Formation energies for a set of crystals that contain carbon

For 17 crystals that contain carbon we tabulate the formation energies. These are computed results, obtained with r2SCAN using GPAW. Unlike the other columns, the mean atomic mass is fixed by the formula and was not computed.

```
crystal       structure  mean atomic mass (u)  formation energy (eV/atom)
Zn3SiGe2C3S3       P31c                  41.8                      -0.144
Ta4PtSnC4          P3m1                 108.6                      -0.012
Li6CS             P-6m2                  10.7                      -0.341
Si5Ge2PbC4           R3                  45.1                       0.338
Nb3WC2N2             Pm                  64.3                      -0.767
Ge5Sn2C5             Pm                  55.1                       0.705
Lu2C3             I-43d                  77.2                      -0.439
Ta3Nb3As4C2       P-3m1                  95.4                      -0.331
V4AsC2Cl          P-6m2                  42.3                      -0.636
GeSnPbC            P3m1                 102.6                       0.768
HfWC               P3m1                 124.8                      -0.491
Cr2Mo2C3           C2/m                  47.4                       0.002
GeC             WC type                  42.3                       1.643
KSeCN              Pbcm                  36.0                      -0.433
ZrC2             P6/mmm                  38.4                       0.663
Si4Ge3Sn2C3          Cm                  50.3                       0.386
Ge3Sn2C            P3m1                  77.9                       0.411
```

Knowing the formation energy of a crystal here tells us little about its mean atomic mass. For the formation energy, the extremes are GeC (1.643 eV/atom) and Nb3WC2N2 (-0.767 eV/atom), the former being the highest and the latter the lowest. If we separate out the 7 crystals that contain germanium, their mean formation energy comes to 0.587 eV/atom, compared with -0.279 eV/atom for the rest.